**Computed effective hole mass and lattice parameter a of selected crystals of space group I-4 that contain sulfur**

For this report I calculated the effective hole mass and lattice parameter a of 8 crystals of space group I-4 that contain sulfur, using HSE06 in VASP, and the results are gathered in the table below.

| crystal | hole mass (mₑ) | a (Å) |
|---|---|---|
| ScInAg2S4 | 2.100 | 5.861 |
| MgZnGaAgS4 | 0.748 | 5.666 |
| Na2AlGaS4 | 0.738 | 6.273 |
| GeSnS4 | 0.700 | 5.875 |
| ZnInCdCuS4 | 0.573 | 5.605 |
| AlGaAu2S4 | 0.560 | 5.634 |
| ZnBeGaCuS4 | 0.549 | 5.257 |
| Cu2ZnSnS4 | 0.435 | 5.447 |

Looking at the lattice parameter a, the two ends of the range are Na2AlGaS4 at 6.273 Å and ZnBeGaCuS4 at 5.257 Å. On the whole, crystals with a larger lattice parameter a also have a larger effective hole mass, although the pattern is not perfect.

One exception concerns Na2AlGaS4 and ScInAg2S4. The lattice parameter a is larger for Na2AlGaS4 (6.273 Å) than for ScInAg2S4 (5.861 Å), while the effective hole mass of Na2AlGaS4, at 0.738 mₑ, is smaller than that of ScInAg2S4, at 2.100 mₑ. ScInAg2S4 (lattice parameter a 5.861 Å) and GeSnS4 (lattice parameter a 5.875 Å) are nearly identical in lattice parameter a but not in effective hole mass, which is 2.100 mₑ and 0.700 mₑ respectively.